For 15 crystals that contain manganese I calculated the formation energy, volume per atom and maximum atomic spin moment with PBEsol, using VASP 6.6.1, and collected the results in the table below.

| crystal | structure | formation energy (eV/atom) | volume per atom (Å³) | max. spin moment of an atom (μB) |
|---|---|---|---|---|
| LiMn3Zn2O8 | R3m | -1.77 | 9.88 | 2.5 |
| Mn2Ni2N | Cmmm | -0.20 | 10.20 | 2.6 |
| MnFe5Ni6 | P4/mmm | -0.03 | 10.71 | 2.5 |
| Mn2Fe2Ni3Pt | Amm2 | -0.02 | 11.84 | 3.1 |
| Mn2AlW | Heusler | -0.24 | 12.42 | 0.6 |
| MnCoSi | half-Heusler | -0.11 | 12.75 | 2.6 |
| VMnS2O2 | Pm | -1.29 | 12.81 | 2.7 |
| La2MnO4 | I4/mmm | -2.85 | 13.21 | 3.2 |
| La2MnSnO6 | C2/m | -2.59 | 13.27 | 4.3 |
| V3Mn3SnPb | P3m1 | 0.12 | 14.45 | 1.4 |
| MnCoSn2 | P2/m | -0.09 | 17.27 | 2.7 |
| MnCd3 | P4/mmm | 0.18 | 18.44 | 3.5 |
| KMnAuS2 | I-4m2 | -0.53 | 21.58 | 4.1 |
| Mn2ZnTe3 | P-3m1 | -0.03 | 22.05 | 3.8 |
| Mn4Hg2TeSe5 | P3m1 | -0.15 | 26.79 | 4.3 |

The formation energy ranges from -2.85 eV/atom for La2MnO4 up to 0.18 eV/atom for MnCd3. For these crystals, knowing the volume per atom doesn't tell you much about the formation energy. Among the 4 crystals that contain oxygen, the mean formation energy is -2.12 eV/atom. The remaining crystals give -0.10 eV/atom.